Calculations with WC in PySCF were made for 8 films with (110) faces, and the work function and density of states near the Fermi level obtained from them are listed below. The crystal structures had been relaxed beforehand with PBE.

| crystal | crystal structure | film | work function (eV) | DOS within 0.2 eV of the Fermi level (states/eV per atom) |
|---|---|---|---|---|
| CuAu(110) | P4/mmm | 4.0 Å | 5.1 | 0.34 |
| Li2CuGe(110) | F-43m | 8.5 Å | 4.0 | 0.38 |
| AlPt(110) | CsCl type | 10.9 Å | 4.9 | 0.40 |
| K(110) | bcc | 18.7 Å | 2.4 | 0.87 |
| NbAu(110) | – | 9 Å, Au at the surface | 4.7 | 0.88 |
| Nb(110) | bcc | 9.4 Å | 4.9 | 1.34 |
| KPb2(110) | – | 11 Å, Pb at the surface | 4.4 | 1.37 |
| TaNb3(110) | Fm-3m | 11.7 Å | 4.9 | 1.44 |

The work function ranged from 2.4 eV for K(110) to 5.1 eV for CuAu(110). The work function and the density of states near the Fermi level did not show any clear connection here.